# Calculated band gap and elastic constant C13 for crystals that contain aluminium

For 6 crystals that contain aluminium I calculated the band gap and elastic constant C13 with PBEsol, using Quantum ESPRESSO. The results are in the table.

```
crystal              band gap (eV)  C13 (GPa)
BaAl2C2 (P-3m1)               0.00         51
AlRh (NiAs type)              0.00        154
SrTiAl2O6 (P4/mmm)            0.39         98
Al3GaSb2As2 (P-4m2)           0.76         46
Al3P2N (I-4m2)                0.79         86
AlB2PN2 (I-4m2)               0.84        137
```

I see no clear relation between elastic constant C13 and band gap in this table.